### Crystals that contain iron and their calculated longitudinal speed of sound, Debye temperature, elastic constant C33 and density

Here we collect 9 crystals that contain iron together with their longitudinal speed of sound, Debye temperature, elastic constant C33 and density. Every value was calculated with PET-OMat-S, using UPET.

```
crystal     structure  longitudinal speed of sound (km/s)  elastic Debye temperature (K)  C33 (GPa)  density (g/cm³)
Ta2MnFe        P4/mmm                                4.90                          343.4        341             13.7
Fe6Co6NiPt       P4mm                                5.19                          377.0        199              9.5
Hf2FeAgO6          R3                                5.29                          374.6        205              8.3
Fe2Co3Cu3       P-4m2                                5.39                          417.1        214              8.7
FeRu6Sb        P4/mmm                                5.46                          403.8        299             11.4
GaFe6Si          R-3m                                5.62                          423.9        347              7.9
Mn4FeCo3       P4/mmm                                6.01                          502.3        259              8.2
AlFeNi2        P4/mmm                                6.08                          474.0        207              7.1
CrFe4SiB2      I4/mcm                                7.17                          635.6        293              6.9
```

The density is highest for Ta2MnFe, at 13.7 g/cm³, and lowest for CrFe4SiB2, at 6.9 g/cm³. As a rule of thumb, a higher longitudinal speed of sound goes with a lower density in this table, with some exceptions. FeRu6Sb and Hf2FeAgO6 go against this. Although FeRu6Sb has the higher longitudinal speed of sound of the two (5.46 km/s and 5.29 km/s), its density of 11.4 g/cm³ is higher than the 8.3 g/cm³ of Hf2FeAgO6.